## Table of band gap and effective electron mass for crystals of three elements

The table lists band gap and effective electron mass for 13 crystals of three elements, all calculated with PBE+D3 in GPAW 26.7.0. Relaxation of the structures was done separately, with r2SCAN, ahead of these runs.

\begin{tabular}{lrrr}
\hline
crystal & structure & band gap (eV) & electron mass (mₑ) \\
\hline
BPO4 & I-4 & 7.6 & 0.578 \\
AlPO4 & I-4 & 5.9 & 0.569 \\
GaPO4 & I-4 & 4.9 & 0.565 \\
LiAgCl2 & R-3m & 2.5 & 0.383 \\
LiCuCl2 & R-3m & 1.5 & 0.375 \\
MgCd5S6 & Cm & 1.4 & 0.153 \\
ZnCd5S6 & Cm & 1.2 & 0.129 \\
Al5Ga3As8 & Cm & 1.1 & 0.088 \\
Cd5PbS6 & Cm & 1.1 & 0.308 \\
Cd5HgS6 & Cm & 0.8 & 0.096 \\
LiAuCl2 & R-3m & 0.8 & 0.347 \\
Al5Ga3Sb8 & Cm & 0.5 & 0.052 \\
LiZnSb & P6\_3mc & 0.5 & 0.126 \\
\hline
\end{tabular}

Crystals with a larger band gap tend to have a larger effective electron mass as well, though not in every case. Not every pair follows the tendency. The band gap of ZnCd5S6 is larger than that of LiAuCl2 (1.2 eV versus 0.8 eV), while its effective electron mass of 0.129 mₑ is smaller than the 0.347 mₑ of LiAuCl2. Averaged over the 3 crystals that contain oxygen, the band gap is 6.1 eV. The remaining crystals average 1.1 eV.